**Computed surface energy, electron affinity and minimum direct gap of films that contain strontium**

We calculated surface energy, electron affinity and minimum direct gap for 10 films that contain strontium. The runs used PBE in Quantum ESPRESSO 7.5. Results are in the table.

| crystal | crystal structure | film | surface energy (J/m²) | electron affinity (eV) | minimum direct gap (eV) |
|---|---|---|---|---|---|
| SrMg2N2(11-20) | P-3m1 | 3.6 Å | 1.16 | 2.63 | 0.5 |
| Sr2HfSnO6(100) | I4/m | 11.5 Å | 1.10 | 3.33 | 2.7 |
| SrSb2O6(11-20) | P-31m | 8.0 Å | 1.10 | 5.17 | 1.9 |
| SrZn2N2(11-20) | P-3m1 | 3.6 Å | 0.90 | 2.67 | 0.5 |
| SrIn2SbP(11-20) | P6_3mc | 8.8 Å | 0.52 | 3.41 | 0.4 |
| SrCd2Sb2(11-20) | P-3m1 | 7.2 Å | 0.45 | 3.66 | 0.4 |
| SrMgF4(010) | Cmc2_1 | 14.7 Å | 0.36 | 1.63 | 6.3 |
| BaSrH4(101) | P4/mmm | 3.5 Å | 0.30 | 1.85 | 2.7 |
| SrPbF4(11-20) | R-3m | 4.2 Å | 0.29 | 1.56 | 5.3 |
| SrBr2(100) | Pnma | 11.5 Å | 0.10 | 2.35 | 4.4 |

The trend is negative. Crystals whose electron affinity is larger usually show a smaller minimum direct gap. The trend fails for Sr2HfSnO6(100) and SrMg2N2(11-20). Of the two, Sr2HfSnO6(100) has the larger electron affinity, at 3.33 eV against 2.63 eV. Yet its minimum direct gap of 2.7 eV is larger than the 0.5 eV of SrMg2N2(11-20).

Grouped by whether they contain antimony: mean electron affinity is 4.08 eV for the 3 that do and 2.29 eV for those that do not. SrSb2O6(11-20) has the largest electron affinity in the table, at 5.17 eV. SrPbF4(11-20) has the smallest, at 1.56 eV.